### Point defects in crystals that contain carbon: distance to the site's neighbours, change in volume per atom and substitution energy

For 13 point defects in crystals that contain carbon I calculated distance to the site's neighbours, change in volume per atom and substitution energy with MACE-MPA-0. The runs were done in MACE 0.3.16, and the results are in the table.

| crystal | crystal structure | defect | mean distance to neighbours (Å) | change in volume (%) | substitution energy (eV) |
|---|---|---|---|---|---|
| Si5Ge2C | R3m | As-doped, cell of 32 atoms | 2.4406 | -0.2 | -0.160 |
| Si7C | P-43m | N-doped, cell of 32 atoms | 1.7834 | -1.9 | -0.743 |
| ZrHf3C2N2 | I4/mmm | S-doped, cell of 32 atoms | 2.4420 | 2.5 | 1.912 |
| MoSi3C4 | Cm | P-doped, cell of 32 atoms | 1.8489 | -0.8 | 1.211 |
| KAuC2N2 | R-3 | Ba-doped, cell of 36 atoms | 2.8252 | 2.2 | -2.076 |
| TaSiC2 | P3m1 | Sc-doped, cell of 48 atoms | 2.1985 | 0.6 | -0.492 |
| HfNb3C4 | R-3m | Zr-doped, cell of 32 atoms | 2.3148 | 0.3 | 0.302 |
| TaC | WC type | Se-doped, cell of 36 atoms | 2.4733 | 2.9 | 0.939 |
| SiC | zinc blende | Fe-doped, cell of 54 atoms | 1.9230 | 0.0 | 2.833 |
| Hf4CN2 | I-4m2 | Cl-doped, cell of 35 atoms | 2.4969 | 2.9 | 3.688 |
| Zr2CN | R-3m | O-doped, cell of 28 atoms | 2.3865 | 0.1 | -1.921 |
| Zn2C | rutile | Li-doped, cell of 24 atoms | 2.2392 | -0.2 | -0.898 |
| TiSiC2 | R3m | Sc-doped, −1% biaxial strain in the (0001) plane, cell of 64 atoms | 2.1999 | 0.6 | 0.407 |

There is a positive tendency between change in volume per atom and distance to the site's neighbours. Where the change in volume per atom is larger, the distance to the site's neighbours is mostly larger too. Compare Sc-doped TaSiC2 with As-doped Si5Ge2C: change in volume per atom 0.6 % against -0.2 %, so Sc-doped TaSiC2 has the larger change in volume per atom. Its distance to the site's neighbours, 2.1985 Å, is still smaller than the 2.4406 Å of As-doped Si5Ge2C. The distance to the site's neighbours of Ba-doped KAuC2N2 is the largest in the set (2.8252 Å), and that of N-doped Si7C is the smallest (1.7834 Å).

The defects are neutral, and their energies are for atoms exchanged with the pure elements.